### Maximum atomic spin moments in crystals that contain chlorine

The table lists the maximum atomic spin moments of 19 crystals that contain chlorine, calculated with HSE06 in VASP 6.6.1. These calculations used structures relaxed in advance with r2SCAN. Unlike the other columns, the mean atomic mass is obtained directly from the formula and not from the calculations.

| crystal | max. spin moment of an atom (μB) | mean atomic mass (u) |
|---|---|---|
| K3NaCuCl6 (R-3m) | 0.52 | 37.87 |
| Rb2ZnCuCl6 (P-3m1) | 0.52 | 51.26 |
| RbCuCl3 (P6_3/mmc) | 0.54 | 51.07 |
| K2CuCl4 (P4/mmm) | 0.59 | 40.51 |
| Rb2CuBr2Cl2 (Cmce) | 0.59 | 66.46 |
| Cs2TiPCl (P-6m2) | 1.31 | 76.02 |
| RbNiCl3 (P6_3/mmc) | 1.65 | 50.10 |
| Rb2ZnNiCl6 (P-3m1) | 1.65 | 50.77 |
| CsNiCl3 (P6_3/mmc) | 1.65 | 59.59 |
| Tl2MoCl6 (Fm-3m) | 1.79 | 79.71 |
| Rb2ZnCoCl6 (P-3m1) | 2.66 | 50.79 |
| KNaMnCl6 (P312) | 3.30 | 36.64 |
| KMnAgCl6 (P312) | 3.36 | 46.07 |
| RbFeCl3 (P6_3/mmc) | 3.64 | 49.53 |
| K3NaFeCl6 (R-3m) | 3.65 | 37.17 |
| K3NaCrCl6 (R-3m) | 3.70 | 36.82 |
| CaFeClO2 (C2/m) | 4.18 | 32.67 |
| Ca2Fe2BrClO4 (Cm) | 4.18 | 37.12 |
| MnH4Cl2O2 (C2/m) | 4.59 | 17.99 |

Rb2ZnCuCl6 and Rb2ZnCoCl6 have nearly the same mean atomic mass (51.26 u and 50.79 u) but clearly different values of maximum atomic spin moment (0.52 μB and 2.66 μB). The table shows a tendency for the mean atomic mass and the maximum atomic spin moment to vary in opposite directions. Although Tl2MoCl6 has a higher mean atomic mass than K3NaCuCl6 (79.71 u and 37.87 u), its maximum atomic spin moment of 1.79 μB is larger than the 0.52 μB of K3NaCuCl6.